### Table of band gaps for crystals of space group P1

Below you'll find 12 crystals of space group P1 with their band gaps. These are calculated values. The method was HSE06, run in the unnamed code. The geometries come from an earlier relaxation with r2SCAN. That is not the method behind the values here. The mean atomic mass column comes straight from the formula, not from any calculation.

| crystal | band gap (eV) | mean atomic mass (u) |
|---|---|---|
| Si3GeN4O2 | 5.93 | 24 |
| ScGaSiGeO7 | 5.82 | 30 |
| Si2Sn2Se7S | 2.63 | 73 |
| SiSn3Se7S | 2.50 | 81 |
| TiV7O16 | 1.85 | 28 |
| AlCd2AgTe4 | 1.00 | 109 |
| Si14Ge4SnC | 0.93 | 41 |
| AlIn5SbAs3P2 | 0.83 | 84 |
| GeSn2TeSe3 | 0.00 | 96 |
| CaCuAuSn2 | 0.00 | 108 |
| Nb4As3P | 0.00 | 78 |
| PtPb3P2 | 0.00 | 146 |

The mean band gap is 4.53 eV for the 3 crystals that contain oxygen. It is 0.88 eV for all others. Crystals with a higher mean atomic mass mostly have a smaller band gap. It is a tendency, not a strict rule. Against this, AlCd2AgTe4 has a higher mean atomic mass than Nb4As3P (109 u against 78 u). Its band gap, 1.00 eV, is larger than that of Nb4As3P, 0.00 eV. These results do not tell us which of the crystals can be made. Some have never been made and exist only on paper.